Table of Young's modulus, formation energy, effective hole mass and mean nearest-neighbour distance for crystals that contain phosphorus

The following 8 crystals that contain phosphorus were calculated with rev-vdW-DF2 in VASP, and the table gives their Young's modulus, formation energy, effective hole mass and mean nearest-neighbour distance.

```
crystal         Young's modulus (GPa)  formation energy (eV/atom)  hole mass (mₑ)  mean nearest-neighbour distance (Å)
Ag2PbPI (P3m1)                   41.4                     -0.1454           0.333                                 2.68
AlSnPS (P3m1)                    51.1                     -0.4436           0.315                                 2.45
AlGePS (P3m1)                    57.0                     -0.5213           0.390                                 2.34
AlSiPS (P3m1)                    57.3                     -0.5779           0.470                                 2.30
GaBP2 (P-6m2)                    60.5                      0.4642           0.647                                 2.09
BP (P6_3/mmc)                   118.6                     -0.0194           0.330                                 1.85
B3PN2 (Cm)                      256.9                     -0.6920           0.405                                 1.55
B3PN2 (R32)                      98.8                     -0.6685           0.884                                 1.53
```

The Young's modulus and the mean nearest-neighbour distance broadly move in opposite directions: a higher Young's modulus usually comes with a smaller mean nearest-neighbour distance. BP and B3PN2 (R32) do not follow this tendency. BP has the higher Young's modulus (118.6 GPa against 98.8 GPa), but its mean nearest-neighbour distance (1.85 Å) is larger than that of B3PN2 (R32) (1.53 Å).

Along AlSiPS 57.3 GPa, AlGePS 57.0 GPa, AlSnPS 51.1 GPa, the Young's modulus drops from one member to the next. In this table the Young's modulus is highest for B3PN2 (Cm) and lowest for Ag2PbPI, with values of 256.9 GPa and 41.4 GPa. The 4 crystals that contain boron have a mean Young's modulus of 133.7 GPa. For the others the mean is 51.7 GPa.